### Films that contain tungsten: calculated work function and mean nearest-neighbour distance

The table lists the work function and mean nearest-neighbour distance of 18 films that contain tungsten, as calculated with PBE in VASP 6.6.1.

| crystal | crystal structure | film | work function (eV) | mean nearest-neighbour distance (Å) |
|---|---|---|---|---|
| Mg5In2W7(100) | – | 12 Å, In at the surface | 4.0 | 2.71 |
| MgW(100) | Cmmm | 11.8 Å | 3.6 | 2.70 |
| W4Mo(110) | C2/m | 8.5 Å | 4.4 | 2.62 |
| WSiGe(010) | – | 8 Å, Ge at the surface | 4.3 | 2.59 |
| Zr3Ru2WSi3(010) | Amm2 | 11.9 Å | 3.9 | 2.58 |
| WSi2(001) | – | 12 Å, Si at the surface | 4.5 | 2.57 |
| W2Si3Ge(001) | Imma | 8.0 Å | 4.4 | 2.56 |
| AlRuW(11-20) | P3m1 | 4.2 Å | 4.0 | 2.55 |
| TiNi4W(100) | C2/m | 15.7 Å | 4.8 | 2.54 |
| Hf2TiWSi4(100) | – | 7 Å, W at the surface | 4.1 | 2.49 |
| WP2(100) | C2/m | 14.9 Å | 4.6 | 2.42 |
| W2Si2GeC(010) | – | 8 Å, C at the surface | 4.7 | 2.30 |
| WMo2N3(11-20) | – | 9 Å, W at the surface | 4.6 | 2.12 |
| TaW2CN2(010) | Amm2 | 4.4 Å | 4.5 | 2.09 |
| HfWO4(010) | Cmmm | 3.5 Å | 4.7 | 2.00 |
| NbWO4(010) | Cmmm | 10.7 Å | 4.7 | 1.98 |
| WN(10-10) | wurtzite | 5.1 Å | 4.9 | 1.92 |
| WSiN2(11-20) | P3m1 | 5.8 Å | 4.7 | 1.84 |

A tendency is seen for the work function to fall as the mean nearest-neighbour distance rises: a larger mean nearest-neighbour distance mostly goes with a smaller work function. Against the trend, a larger mean nearest-neighbour distance is found for TiNi4W(100) than for TaW2CN2(010) (2.54 Å and 2.09 Å), whereas the work function of TiNi4W(100) is larger: 4.8 eV, compared with 4.5 eV. A deviation of the same kind is observed for W4Mo(110) relative to AlRuW(11-20). The mean nearest-neighbour distance of W4Mo(110) is larger, at 2.62 Å against 2.55 Å, but a larger work function is obtained for it (4.4 eV against 4.0 eV). The smallest mean nearest-neighbour distance was calculated for WSiN2(11-20) and the largest for Mg5In2W7(100), with values of 1.84 Å and 2.71 Å respectively.